**The mean nearest-neighbour distance and surface energy of films with (101) faces that contain silicon from calculation**

The table lists the calculated mean nearest-neighbour distance and surface energy of 9 films with (101) faces that contain silicon, obtained with SevenNet-0 in SevenNet 0.13.0.

\begin{tabular}{lrrrr}
\hline
crystal & crystal structure & film & mean nearest-neighbour distance (Å) & surface energy (J/m²) \\
\hline
SiGePb4(101) & P4/mmm & 12.4 Å & 3.0402 & 0.251 \\
TaSi2(101) & I4/mmm & 9.1 Å & 2.5928 & 1.245 \\
Th3Si2(101) & P4/mbm & 7.3 Å & 2.8378 & 1.133 \\
SiO2(101) & rutile & 9.0 Å & 1.6869 & 1.755 \\
PdSi(101) & P4/nmm & 11.3 Å & 2.4447 & 0.983 \\
CoNiSi4(101) & P4/mmm & 9.3 Å & 2.2927 & 0.887 \\
LaMn2Si2(101) & I4/mmm & 3.8 Å & 2.3928 & 1.505 \\
Ta2Si(101) & I4/mcm & 9.8 Å & 2.5783 & 2.430 \\
Hf2Si(101) & I4/mcm & 14.0 Å & 2.7245 & 2.074 \\
\hline
\end{tabular}

Ta2Si(101) has the highest surface energy in the table (2.430 J/m²), and SiGePb4(101) has the lowest surface energy (0.251 J/m²). In this set, the surface energy does not follow the mean nearest-neighbour distance in any clear way. TaSi2(101) and Ta2Si(101) have nearly the same mean nearest-neighbour distance (2.5928 Å and 2.5783 Å) but clearly different values of surface energy (1.245 J/m² and 2.430 J/m²).